# A survey of Fermi velocity, density of states near the Fermi level and lattice parameter a in crystals with the Heusler structure

Here we compare 16 crystals with the Heusler structure in terms of their Fermi velocity, density of states near the Fermi level and lattice parameter a. The values were computed with PBEsol, using the unnamed code.

\begin{tabular}{lrrr}
\hline
crystal & mean Fermi velocity (×10⁵ m/s) & DOS within 0.2 eV of the Fermi level (states/eV per atom) & a (Å) \\
\hline
MnAlCo2 & 1.531 & 0.52 & 5.6248 \\
TaRu2Sn & 2.137 & 1.14 & 6.3171 \\
AgRu2W & 3.322 & 0.94 & 6.1671 \\
TaAlNi2 & 3.508 & 0.58 & 5.9200 \\
TiZnNi2 & 3.537 & 0.76 & 5.7887 \\
MnGaNi2 & 4.209 & 0.68 & 5.7112 \\
ZrAlGa2 & 4.606 & 0.90 & 6.5533 \\
Ti2RuMo & 4.841 & 0.95 & 6.1656 \\
LiTiPt2 & 5.215 & 0.67 & 6.0806 \\
ZnNi2Ge & 6.407 & 0.47 & 5.7230 \\
YInCu2 & 6.844 & 0.34 & 6.5383 \\
ZrAlCu2 & 7.181 & 0.31 & 6.1718 \\
LiAl2Ir & 7.792 & 0.39 & 5.9928 \\
AlNiCu2 & 7.947 & 0.41 & 5.7070 \\
AuPd2Sn & 9.302 & 0.39 & 6.4104 \\
Zn2CuAu & 13.716 & 0.24 & 6.0630 \\
\hline
\end{tabular}

In this set, no crystal exceeds TaRu2Sn in density of states near the Fermi level (1.14 states/eV per atom), and none falls below Zn2CuAu (0.24 states/eV per atom). On the whole, the Fermi velocity is lower in crystals whose density of states near the Fermi level is higher, although not in every case. Compare Ti2RuMo with MnAlCo2. Although Ti2RuMo has the higher density of states near the Fermi level (0.95 states/eV per atom versus 0.52 states/eV per atom), its Fermi velocity of 4.841 ×10⁵ m/s is higher than that of MnAlCo2, which is 1.531 ×10⁵ m/s. Averaged over the 3 crystals that contain ruthenium, the density of states near the Fermi level is 1.01 states/eV per atom, compared with 0.51 states/eV per atom for the remaining ones.